**Table of lattice parameter a and density for crystals of space group P3m1 that contain carbon**

We calculate the lattice parameter a and density of 13 crystals of space group P3m1 that contain carbon with LDA, using VASP 6.6.1, and collect the results in the table below. Unlike the other values, the mean atomic mass follows directly from the formula.

| crystal | a (Å) | density (g/cm³) | mean atomic mass (u) |
|---|---|---|---|
| TaMoCN | 2.89 | 12.148 | 75.7 |
| TiMoC | 2.97 | 7.135 | 51.9 |
| Nb2Cr2SiC3 | 3.01 | 6.875 | 44.2 |
| Ti3Nb3C2N4 | 3.04 | 6.993 | 41.9 |
| VSiC2 | 3.09 | 4.031 | 25.8 |
| Si5SnPbC5 | 3.09 | 5.521 | 43.9 |
| NbSi2C3 | 3.14 | 4.492 | 30.9 |
| Si2C | 3.18 | 3.008 | 22.7 |
| SnGeSiC | 3.29 | 5.526 | 57.9 |
| HfSiC2 | 3.33 | 7.518 | 57.6 |
| Ge3C | 3.57 | 5.758 | 57.5 |
| Si3Ge2SnC2 | 3.58 | 4.618 | 46.5 |
| EuSiCO | 3.63 | 5.627 | 52.0 |

The table shows a tendency for density and mean atomic mass to rise together. Compare TiMoC with SnGeSiC: TiMoC has the higher density, 7.135 g/cm³ against 5.526 g/cm³, while its mean atomic mass of 51.9 u is lower than the 57.9 u of SnGeSiC. A larger volume per atom explains why SnGeSiC falls behind TiMoC in density despite heavier atoms. The volumes per atom are 17.39 Å³ for SnGeSiC and 12.09 Å³ for TiMoC.